The table below lists the elastic constant C11, elastic constant C33 and bulk modulus of 16 crystals of three elements. All values were calculated with SevenNet-0 in SevenNet.

```json
[
  {"crystal": "NaInSe", "structure": "P4/mmm", "C11 (GPa)": 21.28, "C33 (GPa)": 37, "bulk modulus (GPa)": 10.30},
  {"crystal": "AlInTe3", "structure": "P6_3/mmc", "C11 (GPa)": 46.47, "C33 (GPa)": 69, "bulk modulus (GPa)": 41.37},
  {"crystal": "AlIn4Sb5", "structure": "I-4", "C11 (GPa)": 54.42, "C33 (GPa)": 53, "bulk modulus (GPa)": 39.50},
  {"crystal": "BSbO4", "structure": "P3_121", "C11 (GPa)": 59.45, "C33 (GPa)": 133, "bulk modulus (GPa)": 40.90},
  {"crystal": "HoPtBi", "structure": "P4_2/mmc", "C11 (GPa)": 106.77, "C33 (GPa)": 144, "bulk modulus (GPa)": 91.38},
  {"crystal": "Al4GaP5", "structure": "I-4", "C11 (GPa)": 116.87, "C33 (GPa)": 111, "bulk modulus (GPa)": 82.29},
  {"crystal": "ThSbS", "structure": "P4/nmm", "C11 (GPa)": 125.87, "C33 (GPa)": 135, "bulk modulus (GPa)": 87.17},
  {"crystal": "In2CS", "structure": "R3m", "C11 (GPa)": 141.21, "C33 (GPa)": 104, "bulk modulus (GPa)": 73.66},
  {"crystal": "Ce2AsO2", "structure": "I4/mmm", "C11 (GPa)": 160.38, "C33 (GPa)": 116, "bulk modulus (GPa)": 82.37},
  {"crystal": "YInN2", "structure": "P3m1", "C11 (GPa)": 176.17, "C33 (GPa)": 94, "bulk modulus (GPa)": 102.62},
  {"crystal": "ZrSeO", "structure": "P4/nmm", "C11 (GPa)": 240.35, "C33 (GPa)": 148, "bulk modulus (GPa)": 147.47},
  {"crystal": "Nb3Co12Mo", "structure": "P4/mmm", "C11 (GPa)": 274.32, "C33 (GPa)": 286, "bulk modulus (GPa)": 225.07},
  {"crystal": "Cr2MoN3", "structure": "P-3m1", "C11 (GPa)": 338.91, "C33 (GPa)": 452, "bulk modulus (GPa)": 313.12},
  {"crystal": "HfSiO4", "structure": "I4_1/amd", "C11 (GPa)": 386.89, "C33 (GPa)": 451, "bulk modulus (GPa)": 211.80},
  {"crystal": "Zr3HfN4", "structure": "P4/mmm", "C11 (GPa)": 392.05, "C33 (GPa)": 469, "bulk modulus (GPa)": 267.11},
  {"crystal": "Sc3AlN4", "structure": "P4/mmm", "C11 (GPa)": 398.99, "C33 (GPa)": 353, "bulk modulus (GPa)": 217.52}
]
```

Of all the crystals in the table, Cr2MoN3 has the highest bulk modulus, 313.12 GPa, and NaInSe has the lowest, 10.30 GPa. As a general tendency, the bulk modulus is higher where the elastic constant C11 is higher. Here is one case that does not fit: the elastic constant C11 is 141.21 GPa for In2CS and 106.77 GPa for HoPtBi, while the bulk modulus is 73.66 GPa for In2CS and 91.38 GPa for HoPtBi, so In2CS has the lower bulk modulus of the two.